The maximum zone-centre phonon frequency without LO shift, formation energy and minimum optical phonon frequency of crystals of space group P-6m2

Here are 13 crystals of space group P-6m2, each with its maximum zone-centre phonon frequency without LO shift, formation energy and minimum optical phonon frequency as calculated using PET-OMat-S in UPET 0.3.1.

```
crystal     max. phonon at Γ, no LO shift (cm⁻¹)  formation energy (eV/atom)  min. optical phonon at Γ (cm⁻¹)
Zr4AlInC2                                 563.93                     -0.7229                             58.6
CaLiSn                                    334.09                     -0.5647                             60.6
KLi2CuS2                                  371.93                     -0.4754                           -161.0
Cd2BiCl                                   155.01                     -0.3579                            -34.4
ZrCo6PtGe5                                346.20                     -0.2514                            -95.2
Zn2TeSe                                   161.34                     -0.2502                             17.1
ZrNbC2                                    617.76                     -0.1361                            107.9
AgAuSn2                                   162.89                     -0.0997                             36.0
NbCr4MoC6                                 727.14                     -0.0444                            111.4
FePt9                                     270.21                     -0.0151                             14.7
InCu2Sn                                   222.02                     -0.0066                            104.7
Pt9Re                                     198.31                      0.0049                             15.7
Cu6TeC                                    732.68                      0.6258                           -291.9
```

There is no obvious pattern linking the maximum zone-centre phonon frequency without LO shift to the formation energy in this set. Although NbCr4MoC6 and Cu6TeC barely differ in maximum zone-centre phonon frequency without LO shift (727.14 cm⁻¹ and 732.68 cm⁻¹), their formation energy is clearly different (-0.0444 eV/atom and 0.6258 eV/atom).

The formation energy spans the range from -0.7229 eV/atom for Zr4AlInC2 to 0.6258 eV/atom for Cu6TeC. Those 3 crystals that contain copper come out at 0.0479 eV/atom for the mean formation energy, and the remaining crystals at -0.2437 eV/atom.

In the table of phonon frequencies, a negative value stands for an imaginary frequency, which means the structure is not stable in this form.